Calculations with PBE in CP2K gave density of states near the Fermi level, work function and mean nearest-neighbour distance for 10 films with (001) faces. The results are listed below.

```
crystal          crystal structure                     film  DOS within 0.2 eV of the Fermi level (states/eV per atom)  work function (eV)  mean nearest-neighbour distance (Å)
Ta(001)                        bcc                    6.6 Å                                                       1.24               3.861                                2.788
NiIrGe(001)                 P4/nmm                   12.2 Å                                                       0.97               4.854                                2.479
CuF2(001)                   P2_1/c                   11.7 Å                                                       0.73               7.357                                1.917
WSiGe(001)                       –   8 Å, Ge at the surface                                                       0.59               4.343                                2.640
AlNi2Sn(001)                     –  10 Å, Sn at the surface                                                       0.56               4.253                                2.491
NbGe2(001)                  I4/mmm                    8.5 Å                                                       0.41               4.277                                2.666
ZrSi2(001)                       –   9 Å, Zr at the surface                                                       0.38               4.453                                2.542
Hf3Nb2Ge10(001)                  –   9 Å, Nb at the surface                                                       0.37               4.231                                2.662
Ni3PdSi4(001)                    –  11 Å, Pd at the surface                                                       0.34               4.561                                2.297
Cu(001)                          –   7 Å, Cu at the surface                                                       0.30               4.528                                2.531
```

Where the work function is larger, the mean nearest-neighbour distance is mostly smaller. Compare WSiGe(001) and AlNi2Sn(001). For WSiGe(001), the work function is 4.343 eV, for AlNi2Sn(001) it is 4.253 eV. So the work function of WSiGe(001) is larger. But the mean nearest-neighbour distance of WSiGe(001), 2.640 Å, is larger than that of AlNi2Sn(001), 2.491 Å.